Lattice parameter a and minimum direct gap across crystals with the cubic perovskite structure

The table collects PBEsol results from CP2K 2026.2 for the lattice parameter a and minimum direct gap of 16 crystals with the cubic perovskite structure.

| crystal | a (Å) | minimum direct gap (eV) |
|---|---|---|
| LiSrH3 | 3.76 | 2.7 |
| KTaO3 | 3.97 | 2.9 |
| KNbO3 | 4.01 | 2.1 |
| KCdF3 | 4.41 | 4.6 |
| RbCaF3 | 4.46 | 6.6 |
| CsCaF3 | 4.52 | 7.0 |
| TiGeO3 | 3.85 | 2.1 |
| BaLiF3 | 3.99 | 6.6 |
| TiSnO3 | 3.92 | 1.0 |
| CsSnI3 | 6.24 | 0.2 |
| YAlO3 | 3.69 | 3.4 |
| CaZrO3 | 4.12 | 3.6 |
| KSnI3 | 6.20 | 0.2 |
| RbMgF3 | 4.10 | 7.0 |
| RbCdF3 | 4.44 | 4.5 |
| CsCdF3 | 4.49 | 4.2 |

No consistent trend links the minimum direct gap to the lattice parameter a among the crystals listed. In the series KCdF3 4.6 eV, RbCdF3 4.5 eV, CsCdF3 4.2 eV, where only one element moves down its group, the minimum direct gap falls at every step.